### Minimum direct gap, electron affinity and ionisation energy of films with (111) faces

This table holds calculated values of the minimum direct gap, electron affinity and ionisation energy for 8 films with (111) faces. All calculations used HSE06@PBE and were run in GPAW 26.7.0. The relaxation of the structures was carried out with LDA, before the calculations reported here.

```
crystal,crystal structure,film,minimum direct gap (eV),electron affinity (eV),ionisation energy (eV)
K2Se(111),antifluorite,4.3 Å,2.893,1.20,3.91
CaF2(111),fluorite,9.2 Å,9.055,0.99,9.85
K2S(111),antifluorite,12.5 Å,3.200,0.91,4.00
Cs2TeCl6(111),Fm-3m,17.4 Å,3.339,3.19,6.43
Ag2O(111),Pn-3m,10.7 Å,1.426,4.45,5.88
Ag6SeO2(111),–,"8 Å, Se at the surface",2.147,4.14,6.09
Cs2GeCl6(111),Fm-3m,17.1 Å,3.488,4.01,7.50
Ag6SO2(111),–,"8 Å, S at the surface",2.133,4.21,6.33
```

As a rule, the minimum direct gap tends to be smaller where the electron affinity is larger. Compare Cs2GeCl6(111) and K2Se(111): Cs2GeCl6(111) has a larger electron affinity, 4.01 eV against 1.20 eV, and still its minimum direct gap of 3.488 eV is larger than the 2.893 eV of K2Se(111).

If we take only the 3 crystals that contain oxygen, the mean minimum direct gap is 1.902 eV, compared with 4.395 eV for the remaining ones. At the top of the range in minimum direct gap sits CaF2(111) with 9.055 eV, and at the bottom Ag2O(111) with 1.426 eV.